This table collects calculated values for 8 crystals of space group C2/m that contain oxygen. The properties shown are formation energy and band gap, and every value comes from PBEsol calculations in the unnamed plane-wave code.

| crystal | formation energy (eV/atom) | band gap (eV) |
|---|---|---|
| Ca2Ti3O8 | -3.22 | 2.806 |
| Hf2N2O | -2.23 | 1.906 |
| Nb4Ag2O11 | -2.19 | 1.593 |
| Li4NbAu3O8 | -1.26 | 0.000 |
| Li4NbCu3O8 | -1.58 | 0.000 |
| Li4NbAg3O8 | -1.32 | 0.000 |
| LuScMn4O8 | -2.21 | 0.000 |
| Bi8Te3SeO8 | -0.96 | 0.000 |

- In this table, a higher formation energy mostly comes with a smaller band gap. We should read this as a tendency, since not every pair of crystals follows it.
- Nb4Ag2O11 does not follow this pattern. Its formation energy of -2.19 eV/atom is higher than the -2.21 eV/atom of LuScMn4O8, yet its band gap, 1.593 eV, is larger than that of LuScMn4O8 (0.000 eV).
- The formation energy spans a range from -3.22 eV/atom for Ca2Ti3O8 up to -0.96 eV/atom for Bi8Te3SeO8. These are the lowest and highest values in the table.
- For Nb4Ag2O11 the formation energy is -2.19 eV/atom, and for LuScMn4O8 it is -2.21 eV/atom, which is very close. The band gap of the two is not close at all: 1.593 eV compared with 0.000 eV.

Calculations of this kind do not tell us whether all of these crystals can actually be made. Some of them exist only on paper.